## Results for crystals of three elements: shear modulus and transverse speed of sound

Below are the shear modulus and transverse speed of sound of 9 crystals of three elements. All values were calculated with SevenNet-l3i5 using SevenNet.

\begin{tabular}{lrrr}
\hline
crystal & structure & shear modulus (GPa) & transverse speed of sound (km/s) \\
\hline
Pt4Si3Ge5 & P-43m & 10.0 & 1.0 \\
RbNbSe3 & Amm2 & 12.0 & 1.6 \\
CaMg2Bi2 & P-3m1 & 13.0 & 1.5 \\
InAu2Pd & P3m1 & 17.4 & 1.1 \\
La2ScS3 & Immm & 33.7 & 2.6 \\
ThNi2P2 & P4/nmm & 57.3 & 2.5 \\
HfCoSi2 & Pmma & 62.6 & 2.8 \\
ScGaO3 & C2/m & 63.5 & 3.8 \\
HfTiN2 & P4/mmm & 131.9 & 3.7 \\
\hline
\end{tabular}

Where the shear modulus is higher, the transverse speed of sound tends to be higher too. One exception is InAu2Pd: its shear modulus is higher than that of RbNbSe3 (17.4 GPa against 12.0 GPa), yet its transverse speed of sound is lower (1.1 km/s against 1.6 km/s). The highest shear modulus in the table belongs to HfTiN2 (131.9 GPa), the lowest to Pt4Si3Ge5 (10.0 GPa).